Each row below is one of 15 crystals that contain antimony, with its bulk modulus, elastic constant C33 and maximum zone-centre phonon frequency without LO shift as calculated by MACE using MACE-MPA-0.

```
crystal             bulk modulus (GPa)  C33 (GPa)  max. phonon at Γ, no LO shift (cm⁻¹)
Bi5Sb3 (R3m)                     32.17       32.5                                   130
In5Au2Sb7 (R3m)                  42.37       64.4                                   175
TlSb2 (P6/mmm)                   43.90       72.4                                    53
AlGaIn2Sb4 (P-4m2)               45.36       62.7                                   282
LaMgBiSb (P4/nmm)                46.59       71.8                                   217
SiSnSb2 (P4/mmm)                 57.52       57.7                                   103
AlGa2SbAs2 (I-4m2)               58.68       90.3                                   327
SrHfNi2Sb2 (R3m)                 64.14       75.3                                   193
TiMnSbAs (P3m1)                  67.13       90.6                                   215
Y4Sb2O (I4/mmm)                  76.97      104.7                                   411
Al8SbP7 (R3m)                    89.05      162.4                                   453
SrCaSb4O12 (P-31m)               94.37      106.7                                   642
AlNi2AuSb2 (R3m)                 97.93      140.8                                   232
AlIn3SbN3 (R3m)                 102.09      178.0                                   538
LaCd2SbO6 (R-3)                 126.26      165.5                                   650
```

Crystals with a higher maximum zone-centre phonon frequency without LO shift tend to have a higher bulk modulus as well, though not in every case. An example that goes the other way: the maximum zone-centre phonon frequency without LO shift of AlGaIn2Sb4 (282 cm⁻¹) is higher than that of SrHfNi2Sb2 (193 cm⁻¹), and still AlGaIn2Sb4 has a lower bulk modulus, 45.36 GPa compared with 64.14 GPa.

Y4Sb2O and AlNi2AuSb2 also go against the tendency: Y4Sb2O has the higher maximum zone-centre phonon frequency without LO shift of the two (411 cm⁻¹ against 232 cm⁻¹), yet its bulk modulus is lower (76.97 GPa against 97.93 GPa). Averaged over the 3 crystals that contain oxygen, the maximum zone-centre phonon frequency without LO shift is 568 cm⁻¹. For the remaining crystals it is 243 cm⁻¹.